### Computed formation energy, elastic constant C11, minimum optical phonon frequency and elastic constant C13 of selected crystals that contain bismuth

I calculated the formation energy, elastic constant C11, minimum optical phonon frequency and elastic constant C13 for 10 crystals that contain bismuth with PBE, using CP2K, and list the results below.

| crystal | structure | formation energy (eV/atom) | C11 (GPa) | min. optical phonon at Γ (cm⁻¹) | C13 (GPa) |
|---|---|---|---|---|---|
| Ba3BiP | P6_3/mmc | −0.9097 | 37.2 | −28.42 | 6.13 |
| PbBiSbO6 | P312 | −0.8874 | 170.0 | 68.65 | 45.13 |
| Ba3BiAs | P6_3/mmc | −0.8828 | 34.4 | −32.16 | 6.75 |
| LaAgBiSb | P4/nmm | −0.6798 | 103.1 | 41.82 | 42.30 |
| Li6BiSb | R-3m | −0.5999 | 78.7 | 55.59 | 0.32 |
| CuAuSnBi | P3m1 | −0.0131 | 96.6 | 67.78 | 53.35 |
| Bi5Sb3 | R3m | 0.0009 | 74.2 | 28.88 | 18.81 |
| Al2InBi3 | P3m1 | 0.0370 | 62.8 | 22.76 | 20.69 |
| Bi4As | I4/mmm | 0.2071 | 38.9 | −34.00 | 17.86 |
| B3BiSbAs | P3m1 | 0.5128 | 208.6 | 71.21 | 28.08 |

On the whole, the elastic constant C11 rises with the elastic constant C13, though not for every pair. CuAuSnBi goes against this. Its elastic constant C13 is higher than that of B3BiSbAs (53.35 GPa against 28.08 GPa), yet its elastic constant C11 is lower (96.6 GPa against 208.6 GPa). Another case I noted: the elastic constant C13 of Bi4As is higher than that of Li6BiSb (17.86 GPa and 0.32 GPa), while its elastic constant C11, at 38.9 GPa, is lower than the 78.7 GPa I obtained for Li6BiSb. Of all entries, CuAuSnBi shows the highest elastic constant C13 (53.35 GPa) and Li6BiSb the lowest (0.32 GPa).

The phonon table uses negative numbers for imaginary frequencies. I read any such value as a sign that this form of the structure is not stable. I cannot tell from these calculations whether every crystal listed can be made, and some are known only on paper.